## Table of density of states near the Fermi level, work function and mean nearest-neighbour distance for films that contain tin

We have now calculated the density of states near the Fermi level, work function and mean nearest-neighbour distance for 16 films that contain tin, using PBE in the unnamed plane-wave code, and the results are collected in the table.

| crystal | crystal structure | film | DOS within 0.2 eV of the Fermi level (states/eV per atom) | work function (eV) | mean nearest-neighbour distance (Å) |
|---|---|---|---|---|---|
| AuSn(10-10) | NiAs type | 15.3 Å | 0.44 | 4.14 | 2.84 |
| CuAuSn8(100) | C222 | 6.7 Å | 0.40 | 3.92 | 2.78 |
| TaWSi2GeSn(100) | – | 8 Å, Sn at the surface | 0.58 | 4.52 | 2.66 |
| LaGeSn(100) | I-4m2 | 4.3 Å | 0.65 | 3.51 | 2.85 |
| InPd6Sn2Sb3(100) | – | 8 Å, Sn at the surface | 0.40 | 4.37 | 2.72 |
| LiNi2Sn(110) | Heusler | 8.5 Å | 0.56 | 4.19 | 2.53 |
| CuAuSnBi(11-20) | P3m1 | 8.9 Å | 0.47 | 4.36 | 2.70 |
| TaSi2SnC2(11-20) | P3m1 | 4.7 Å | 0.48 | 4.60 | 2.00 |
| VSn2(010) | Fddd | 4.7 Å | 0.96 | 4.07 | 2.59 |
| Cu3AuSn4(010) | C2/m | 8.5 Å | 0.46 | 4.44 | 2.63 |
| CuAgSn(001) | I4/mmm | 19.2 Å | 0.33 | 4.33 | 2.74 |
| CuPd3Sn4(10-10) | P-3m1 | 10.7 Å | 0.41 | 4.22 | 2.71 |
| InSn(10-10) | NiAs type | 12.0 Å | 0.58 | 3.93 | 3.06 |
| InAuSn(001) | C2/m | 17.4 Å | 0.43 | 4.03 | 2.87 |
| AuPdSn8(010) | – | 12 Å, Sn at the surface | 0.47 | 4.00 | 2.81 |
| Si3Ge4SnPbC(010) | Cm | 5.8 Å | 0.42 | 4.48 | 2.30 |

- As a rough rule here, the larger the mean nearest-neighbour distance, the smaller the work function.
- A case that breaks the pattern is InPd6Sn2Sb3(100) next to VSn2(010). Its mean nearest-neighbour distance is larger, 2.72 Å compared with 2.59 Å, and still its work function is larger, 4.37 eV compared with 4.07 eV.
- Of the crystals in the table, TaSi2SnC2(11-20) has the largest work function, at 4.60 eV, and LaGeSn(100) the smallest, at 3.51 eV.
- If we take only the 3 crystals that contain silicon, their mean work function is 4.53 eV, while the rest of the table averages 4.12 eV.